**Crystals of space group I4/mmm that contain cadmium and their computed density of states near the Fermi level and mean nearest-neighbour distance**

For 7 crystals of space group I4/mmm that contain cadmium I ran r2SCAN calculations in the unnamed plane-wave code. The table shows the resulting density of states near the Fermi level and mean nearest-neighbour distance.

```
crystal   DOS within 0.2 eV of the Fermi level (states/eV per atom)  mean nearest-neighbour distance (Å)
HfCd3                                                         0.635                               3.0782
SrCd4                                                         0.521                               2.9837
LiCd2P2                                                       0.377                               2.7032
VCd3                                                          0.588                               2.9756
AlCd2Cu5                                                      0.230                               2.5589
Cd4Ni                                                         0.454                               2.6313
Cd4Bi2O                                                       0.258                               2.5050
```

As a rough trend, the entries with a higher density of states near the Fermi level also have a larger mean nearest-neighbour distance. One case that doesn't fit is VCd3 compared with SrCd4. The density of states near the Fermi level of VCd3 is 0.588 states/eV per atom and that of SrCd4 is 0.521 states/eV per atom, but the mean nearest-neighbour distance of VCd3 (2.9756 Å) is smaller than the 2.9837 Å of SrCd4. The mean nearest-neighbour distance ranges from 2.5050 Å for Cd4Bi2O up to 3.0782 Å for HfCd3.